The table below lists the Poisson's ratio and bulk modulus of 11 crystals that contain tellurium. All values were calculated with SevenNet-0 in SevenNet 0.13.0.

```
crystal        structure  Poisson's ratio  bulk modulus (GPa)
PtPb3Te2Se2           Pm           0.3227               29.39
Ba2GeTe3           P-3m1           0.2756               32.33
ZnCd3HgTe4Se        C222           0.3678               36.92
Sn2TeSe             R-3m           0.2904               37.31
MgHgTeSe             R3m           0.3697               37.79
Cd2Pb3Te2Se3        C2/m           0.3027               39.42
Hg6TeSe5            P3m1           0.4085               40.02
ZnCd2TeSe2          Imm2           0.3606               42.96
Fe2TeSO8F2            C2           0.2330               44.73
Cd3Pb3Te3Se2S         Cm           0.3529               45.30
MnCuTe2             R-3m           0.3261               62.43
```

In this table, Poisson's ratio and bulk modulus are not related in any clear way. The 8 crystals that contain selenium have a mean bulk modulus of 38.64 GPa. For the others, a mean of 46.50 GPa is found. The Poisson's ratio of PtPb3Te2Se2 (0.3227) is close to that of MnCuTe2 (0.3261). Their bulk modulus, however, differs clearly, with 29.39 GPa for PtPb3Te2Se2 against 62.43 GPa for MnCuTe2.